We computed the lattice parameter a, density, band gap and formation energy of 11 crystals of space group P-4m2 at the MS2 level in VASP, and the table gathers the values.

```
crystal	a (Å)	density (g/cm³)	band gap (eV)	formation energy (eV/atom)
InBP2	3.5718	4.4	0.2	0.023
GaInP2	3.9861	4.5	1.5	-0.293
NbAlO4	3.3981	5.1	2.3	-2.701
ScNbO4	3.5201	5.2	2.0	-3.041
ZnCdSe2	4.1297	5.5	1.1	-0.603
MgHgSe2	4.3095	5.8	0.9	-0.760
CdPbSe2	4.5062	5.9	1.0	-0.382
HgSnSe2	4.4735	6.0	0.0	-0.089
InBN2	2.9068	6.4	0.9	-0.003
LaNbO4	3.6428	6.5	1.6	-2.910
HgPbSe2	4.5463	6.9	0.3	-0.188
```

At the top end of the band gap values sits NbAlO4 with 2.3 eV. At the bottom end is HgSnSe2 with 0.0 eV. The band gap and the formation energy largely run against each other here: a larger band gap usually comes with a lower formation energy. One departure concerns GaInP2 and MgHgSe2. With 1.5 eV, GaInP2 has a larger band gap than MgHgSe2 with 0.9 eV, but its formation energy is higher: -0.293 eV/atom compared with -0.760 eV/atom. The 3 crystals that contain niobium have a mean band gap of 2.0 eV, compared with 0.7 eV for the rest.